Point defects in crystals that contain oxygen and their distance to the site's neighbours and change in volume per atom

So far, 15 point defects in crystals that contain oxygen have been calculated with PET-OMat-S in UPET, and their distance to the site's neighbours and change in volume per atom are listed in the table.

```
crystal     crystal structure                      defect  mean distance to neighbours (Å)  change in volume (%)
NaLiMn2O4                Pmm2                    12.5% Ni                            1.983                 -1.88
FeRuBi2O6                  R3  Co-doped, cell of 40 atoms                            2.148                 -1.44
SnPb2O4              P4_2/mbc  Ta-doped, cell of 28 atoms                            2.025                 -0.80
AlGaO3                    R32                    12.5% Co                            1.968                 -0.77
MgZn2O3                    Cm  Al-doped, cell of 36 atoms                            1.812                 -0.09
SrCuO2                 P4/mmm                    8.33% Al                            1.860                  0.13
TaNbO5                     Cm  Sn-doped, cell of 28 atoms                            2.074                  0.22
CdSn5O6                  Pmm2  Bi-doped, cell of 24 atoms                            2.251                  0.32
Si2N2O                 Cmc2_1                    8.33% Ga                            1.882                  1.80
ScNbO4                   P2/c   Y-doped, cell of 24 atoms                            2.258                  2.31
NbAlO4                   C2/m   P-doped, cell of 48 atoms                            2.298                  2.37
YBi2ClO4               P4/mmm   I-doped, cell of 32 atoms                            3.702                  2.91
Ba2ZrTiO6                P4mm  La-doped, cell of 40 atoms                            2.332                  4.82
Al2Ga2SnO8               C2/m                    6.25% Cl                            2.475                  6.38
GeSnO4                   Cmmm  Cl-doped, cell of 24 atoms                            2.378                  6.77
```

The largest change in volume per atom in the table belongs to Cl-doped GeSnO4, at 6.77 %, and the smallest to NaLiMn2O4 with 12.5% Ni, at -1.88 %. Where the change in volume per atom is larger, the distance to the site's neighbours is usually larger too. The trend does not hold for Si2N2O with 8.33% Ga and Co-doped FeRuBi2O6. Although Si2N2O with 8.33% Ga has the larger change in volume per atom (1.80 % against -1.44 %), its distance to the site's neighbours is smaller: 1.882 Å against 2.148 Å.